For 12 point defects in crystals that contain silicon, the maximum atomic spin moment and gap between filled and empty levels given below were obtained from HSE06@PBE calculations carried out in GPAW. The crystal structures used here had previously been relaxed with PBE.

```
crystal,crystal structure,defect,max. spin moment of an atom (μB),gap between filled and empty levels (eV)
Si3GeO8,C2,12.5% N,0.3,3.06
SiGeO4,C222_1,12.5% N,0.3,2.97
SnSiO4,Cmmm,"12.5% N, +3% biaxial strain in the (010) plane",0.3,2.69
Ca3SiO5,R3m,"Na-doped, cell of 27 atoms",0.3,2.10
Si3SnO8,P2/m,6.25% N,0.3,2.06
Mg2SiSnN4,I-4,"Mg vacancy (site 1 of 2), cell of 31 atoms",0.2,1.69
SiO2,P6_322,"Bi-doped, cell of 36 atoms",0.1,1.42
ZrSi2N4,Pm,6.25% O,0.2,1.36
Si4SnC5,P3m1,"C interstitial, cell of 31 atoms",0.2,1.16
Si3N4,P31c,"Sb-doped, cell of 28 atoms",0.2,1.11
MgSiP2,I-42d,"Si-on-P antisite, cell of 32 atoms",0.2,1.03
Si2GeN4,Cc,"N vacancy (site 1 of 4), cell of 27 atoms",0.2,0.96
```

Gap between filled and empty levels and maximum atomic spin moment are positively correlated in this set: crystals whose gap between filled and empty levels is larger mostly have a larger maximum atomic spin moment. Bi-doped SiO2 and the Si-on-P antisite in MgSiP2 run counter to this tendency. With 1.42 eV, Bi-doped SiO2 has a larger gap between filled and empty levels than the Si-on-P antisite in MgSiP2 with 1.03 eV, but a smaller maximum atomic spin moment: 0.1 μB compared with 0.2 μB. Among the entries, 6 crystals contain oxygen. Their mean gap between filled and empty levels is 2.38 eV, against 1.22 eV for the rest of the table.